The table below gives the mean nearest-neighbour distance and longitudinal speed of sound of 11 crystals that contain selenium. All values come from r2SCAN calculations carried out in the unnamed plane-wave code.

```
crystal,structure,mean nearest-neighbour distance (Å),longitudinal speed of sound (km/s)
Pb4SeS3,Pm-3m,3.016,3.6
AlGaHgSe2,C2/m,2.702,2.5
PdPt3Te5Se3,R3,2.652,3.7
LiIn2BiSeS,Imm2,2.599,3.2
PdPt3Se8,R-3,2.549,4.0
Mg2HgSeS2,Cm,2.486,4.3
Pd3PtSe8,R-3,2.476,3.8
Ga2CuAgSe4,I-4,2.451,4.1
ZnCu2GeSe4,I-42m,2.406,4.4
ZnCu2PbSe2S2,Fmm2,2.373,4.0
K3NaSe2O8,P-3m1,1.914,4.4
```

The table shows a general tendency for the mean nearest-neighbour distance to drop as the longitudinal speed of sound grows. One exception concerns Mg2HgSeS2 and ZnCu2PbSe2S2: Mg2HgSeS2 has the higher longitudinal speed of sound, 4.3 km/s compared with 4.0 km/s, but its mean nearest-neighbour distance, 2.486 Å, is larger than the 2.373 Å of ZnCu2PbSe2S2.